# Crystals of space group R-3 that contain tellurium: lattice parameter a and band gap

This entry lists 10 crystals of space group R-3 that contain tellurium together with their lattice parameter a and band gap, which I obtained from rev-vdW-DF2 calculations in VASP 6.6.1. The mean atomic mass is not a result of the calculations. It follows directly from the formula.

| crystal | mean atomic mass (u) | a (Å) | band gap (eV) |
|---|---|---|---|
| GeSbTe3 | 115 | 7.316 | 0.0 |
| FePTe3 | 94 | 6.826 | 0.0 |
| MnPTe3 | 94 | 6.888 | 0.0 |
| MoSn2Te6 | 122 | 7.362 | 0.0 |
| NiPTe3 | 94 | 6.905 | 0.0 |
| GePTe3 | 97 | 6.965 | 0.0 |
| CrGeTe3 | 101 | 6.889 | 0.2 |
| CdPTe3 | 105 | 7.090 | 0.4 |
| CrSiTe3 | 93 | 6.813 | 0.4 |
| ZnPTe3 | 96 | 6.863 | 0.5 |

- Where the lattice parameter a is larger, the mean atomic mass tends to be higher too, with some exceptions.
- An exception I find is NiPTe3, whose lattice parameter a (6.905 Å) is larger than that of ZnPTe3 (6.863 Å) while its mean atomic mass (94 u) is lower than that of ZnPTe3 (96 u).
- Mean lattice parameter a: 6.923 Å over the 6 crystals that contain phosphorus, 7.095 Å over the rest.
- In this set the lattice parameter a is smallest for CrSiTe3 (6.813 Å) and largest for MoSn2Te6 (7.362 Å).